**Crystals that contain lutetium compared by formation energy and minimum optical phonon frequency**

This entry covers 14 crystals that contain lutetium. Their formation energy and minimum optical phonon frequency were calculated with PBEsol, using VASP.

| crystal | structure | formation energy (eV/atom) | min. optical phonon at Γ (cm⁻¹) |
|---|---|---|---|
| Lu2AsPO8 | I-4m2 | −2.84 | 100.1 |
| RbLuAsI | R3m | −1.20 | 57.8 |
| LuScV2O8 | I-4m2 | −3.01 | 83.4 |
| LuNi2Si2 | I4/mmm | −0.89 | 139.5 |
| LuMgCuAs2 | P3m1 | −0.76 | 81.7 |
| LuScAl2O6 | P-6m2 | −2.87 | −221.8 |
| CsLu2AsC | P4mm | −0.36 | 44.1 |
| Lu4Bi3P | Pm-3m | −0.88 | 23.3 |
| LuScInN3 | I4mm | −1.26 | 102.4 |
| Lu2MgC2 | P-3m1 | −0.05 | 145.2 |
| CsLuF4 | R-3m | −3.71 | 52.1 |
| LuMg2 | cubic Laves | −0.02 | 70.8 |
| LuCdCuAs2 | P3m1 | −0.55 | 58.7 |
| LuScSi2O7 | C2 | −3.33 | 123.2 |

Knowing the formation energy of a crystal in this table says little about its minimum optical phonon frequency. Negative values in this table stand for imaginary phonon frequencies. An imaginary frequency means that the structure is not stable in this form.